Below are 13 crystals of three elements with their minimum direct gap and formation energy. All values are calculated, with PBE in GPAW.

```
crystal	structure	minimum direct gap (eV)	formation energy (eV/atom)
Zn2PCl	P-4m2	0.536	-0.193
MgZnSe2	P6_3mc	1.571	-0.970
Hf3GeO8	Amm2	2.310	-2.920
TaGaC2	P6_3mc	1.144	0.281
FePb2H6	Fm-3m	0.845	0.196
Mg2Zn3O5	C2/m	2.644	-1.845
Cs3Ag2Cl5	P4/mmm	2.369	-1.193
MgGeN2	P2_1/c	2.293	-0.489
LaNbO4	Pmc2_1	2.966	-3.076
Zn2CdSe3	Imm2	0.823	-0.678
ZrCoP	half-Heusler	2.026	-0.997
ScInN2	R-3m	2.342	-0.757
MgPdO2	Pmna	1.177	-1.455
```

Where the formation energy is higher, the minimum direct gap tends to be smaller. I note ScInN2 and MgPdO2 as one departure from the rule. The formation energy of ScInN2 (−0.757 eV/atom) is higher than that of MgPdO2 (−1.455 eV/atom), and still its minimum direct gap, 2.342 eV, is larger than 1.177 eV. Of the crystals listed, TaGaC2 has the highest formation energy (0.281 eV/atom) and LaNbO4 the lowest formation energy (−3.076 eV/atom). The 4 crystals that contain oxygen have a mean formation energy of −2.324 eV/atom, the others one of −0.533 eV/atom.